For 9 crystals of space group P-6m2 I ran r2SCAN calculations in VASP. The table gives the resulting formation energy, mean nearest-neighbour distance and density. The mean atomic mass is not computed. I derived it from the formula.

| crystal | mean atomic mass (u) | formation energy (eV/atom) | mean nearest-neighbour distance (Å) | density (g/cm³) |
|---|---|---|---|---|
| HfAg2PbO4 | 83.2 | -1.3904 | 2.16 | 8.311 |
| GaInN2 | 53.1 | -0.0744 | 2.06 | 6.698 |
| Y4P2S3 | 57.1 | -1.8605 | 2.72 | 3.812 |
| Ga2InCuO4 | 47.7 | -1.6017 | 1.98 | 6.699 |
| ZnCd2O3 | 56.4 | -1.2517 | 2.18 | 6.544 |
| Al2CuAgO4 | 36.2 | -2.2848 | 1.92 | 5.746 |
| Ta6AlSiC4 | 99.1 | -0.6324 | 2.29 | 12.614 |
| Al5GaN6 | 24.1 | -1.3741 | 1.90 | 4.017 |
| Cu2TeSe | 83.4 | -0.0261 | 2.64 | 7.387 |

The mean atomic mass and the mean nearest-neighbour distance tend to rise together in this table. One exception: Ta6AlSiC4 has a higher mean atomic mass than Y4P2S3, 99.1 u against 57.1 u, but its mean nearest-neighbour distance is smaller, 2.29 Å against 2.72 Å.